For 10 crystals with the Heusler structure that contain ruthenium, the table gives the mean nearest-neighbour distance and formation energy. These are calculated values, obtained with PET-OMat-S in UPET 0.3.1. The mean atomic mass is not a result of the calculations. It follows directly from the formula.

<table>
<tr><th>crystal</th><th>mean atomic mass (u)</th><th>mean nearest-neighbour distance (Å)</th><th>formation energy (eV/atom)</th></tr>
<tr><td>Ni2RuPb</td><td>106</td><td>2.664</td><td>0.431</td></tr>
<tr><td>CdNi2Ru</td><td>83</td><td>2.621</td><td>0.311</td></tr>
<tr><td>CoRu2Sn</td><td>95</td><td>2.676</td><td>0.162</td></tr>
<tr><td>Ni2RuGe</td><td>73</td><td>2.529</td><td>0.093</td></tr>
<tr><td>LiCd2Ru</td><td>83</td><td>2.813</td><td>0.081</td></tr>
<tr><td>GaNi2Ru</td><td>72</td><td>2.530</td><td>0.003</td></tr>
<tr><td>Co2RuSi</td><td>62</td><td>2.494</td><td>-0.037</td></tr>
<tr><td>TaFeRu2</td><td>110</td><td>2.674</td><td>-0.158</td></tr>
<tr><td>Ti2RuRe</td><td>96</td><td>2.685</td><td>-0.564</td></tr>
<tr><td>TiAlRu2</td><td>69</td><td>2.637</td><td>-0.744</td></tr>
</table>

As a rule, the mean atomic mass is higher where the mean nearest-neighbour distance is larger, with some exceptions. One exception is LiCd2Ru, with a mean nearest-neighbour distance of 2.813 Å and a mean atomic mass of 83 u, compared with Ni2RuPb, with a mean nearest-neighbour distance of 2.664 Å and a mean atomic mass of 106 u. Its mean nearest-neighbour distance is larger, but its mean atomic mass is lower. Comparing Ti2RuRe with TaFeRu2 gives a further exception. The mean nearest-neighbour distance is larger for Ti2RuRe (2.685 Å against 2.674 Å), but the mean atomic mass of Ti2RuRe is lower (96 u against 110 u). In this table, LiCd2Ru has the largest mean nearest-neighbour distance, at 2.813 Å, and Co2RuSi the smallest, at 2.494 Å.